# Table of effective electron mass, minimum direct gap and effective hole mass for crystals of four elements

The effective electron mass, minimum direct gap and effective hole mass shown here for 9 crystals of four elements come from vdW-DF2 calculations run in SIESTA 5.4.2. Structures used here come from an earlier relaxation with PBEsol. The mean atomic mass is not a calculated result but follows from the formula.

```
crystal,structure,mean atomic mass (u),electron mass (mₑ),minimum direct gap (eV),hole mass (mₑ)
Al2Ga2InP5,R3m,46.3,0.14,1.2,0.317
Mg3HgTe3S,Pmm2,86.0,0.16,1.3,0.343
MgZn4CdO6,Cm,41.2,0.19,1.1,0.631
Sc4AlInN6,Cm,33.8,0.50,1.2,0.763
MgZnSi2N4,Pc,25.2,0.35,4.4,1.206
SrSn2PbO6,I-42m,62.8,0.42,1.9,1.504
HfSiGe2O8,C2/m,40.0,0.35,2.2,1.656
SrCaZr2O6,Amm2,40.6,0.84,4.0,1.701
Al2Ga2SnO8,C2/m,33.9,0.33,2.8,3.056
```

Of all entries, Al2Ga2SnO8 has the largest effective hole mass, at 3.056 mₑ, and Al2Ga2InP5 the smallest, at 0.317 mₑ. Crystals with a larger minimum direct gap mostly have a larger effective hole mass as well. One exception is MgZnSi2N4: its minimum direct gap is larger than that of HfSiGe2O8 (4.4 eV against 2.2 eV), yet its effective hole mass is smaller (1.206 mₑ against 1.656 mₑ). Of the crystals in the table, 5 contain oxygen. Their mean effective hole mass is 1.710 mₑ, while the remaining ones average 0.657 mₑ.